Computed density, transverse speed of sound, maximum zone-centre phonon frequency without LO shift and Poisson's ratio of crystals that contain indium

For 17 crystals that contain indium we calculated the density, transverse speed of sound, maximum zone-centre phonon frequency without LO shift and Poisson's ratio with MACE-MPA-0 in MACE, and the results are gathered in the table below.

| crystal | structure | density (g/cm³) | transverse speed of sound (km/s) | max. phonon at Γ, no LO shift (cm⁻¹) | Poisson's ratio |
|---|---|---|---|---|---|
| Ga2InB2P5 | I-4m2 | 4.060 | 3.016 | 493 | 0.314 |
| AlGaInAs3 | Cm | 4.729 | 2.364 | 328 | 0.313 |
| In3B2As3P2 | R3m | 4.932 | 2.165 | 562 | 0.350 |
| InFeH2O4 | Pm | 5.132 | 3.606 | 2678 | 0.266 |
| GaIn4Sb5 | I-4m2 | 5.432 | 1.850 | 186 | 0.308 |
| InSb | wurtzite | 5.442 | 1.812 | 173 | 0.304 |
| Sc3AlIn2N6 | C2/m | 5.705 | 4.468 | 558 | 0.243 |
| YSc2InN4 | I-4m2 | 5.712 | 4.653 | 491 | 0.223 |
| Zn2In2O5 | P6_3/mmc | 6.012 | 2.706 | 642 | 0.354 |
| InCuO2 | P6_3/mmc | 6.065 | 2.299 | 638 | 0.366 |
| In2SbP | R-3m | 6.362 | 1.856 | 160 | 0.324 |
| TiIn3O6 | R3 | 6.417 | 2.833 | 487 | 0.339 |
| LuScIn2O6 | P-3m1 | 6.627 | 2.910 | 591 | 0.337 |
| YAlIn2N4 | I4/mmm | 6.671 | 3.753 | 509 | 0.272 |
| InNi6Sn | P4/mmm | 9.365 | 2.833 | 236 | 0.297 |
| LuIn2N3 | Immm | 9.533 | 3.245 | 493 | 0.250 |
| In3Au2 | P-3m1 | 10.224 | 0.825 | 121 | 0.427 |

- YSc2InN4 shows the highest transverse speed of sound in this set, 4.653 km/s, and In3Au2 the lowest, 0.825 km/s.
- On the whole, the transverse speed of sound runs against the Poisson's ratio: where the Poisson's ratio is higher, the transverse speed of sound tends to be lower.
- One exception to this is Zn2In2O5, which has a higher Poisson's ratio than InSb (0.354 against 0.304), yet its transverse speed of sound of 2.706 km/s is higher than the 1.812 km/s of InSb.
- For the 4 crystals that contain nitrogen, the transverse speed of sound averages 4.030 km/s, whereas the other crystals come to 2.390 km/s on average.

The calculations cannot confirm that all of these crystals can be produced, and some of them have so far existed only on paper.